Calculations with BEEF-vdW in VASP were carried out for 8 crystals that contain tungsten. The table gives the resulting volume per atom and density. The column for mean atomic mass is computed from the formula of each crystal and is independent of the method used.

| crystal | structure | volume per atom (Å³) | density (g/cm³) | mean atomic mass (u) |
|---|---|---|---|---|
| TaWGe | P4/nmm | 16.70 | 14.5 | 145.8 |
| ZrHf2W3N6 | P3 | 11.79 | 12.7 | 90.3 |
| W3N | P6_322 | 13.49 | 17.4 | 141.4 |
| IrW | Cmmm | 15.42 | 20.2 | 188.0 |
| V3Ir4W | Imm2 | 14.32 | 16.0 | 138.2 |
| Ta2PtW | Ama2 | 17.06 | 18.0 | 185.2 |
| WSiGe | I4mm | 14.52 | 10.8 | 94.9 |
| Ni4WMo3O16 | C2 | 10.96 | 6.1 | 40.1 |

At the two ends of the range in volume per atom are Ni4WMo3O16, with 10.96 Å³, and Ta2PtW, with 17.06 Å³. As a rule, the crystals whose volume per atom is larger are also those whose mean atomic mass is higher. The tendency is not without exceptions. One departure from the trend concerns WSiGe and W3N. With a volume per atom of 14.52 Å³, WSiGe lies above W3N at 13.49 Å³, but its mean atomic mass, 94.9 u, is lower than that of W3N, 141.4 u.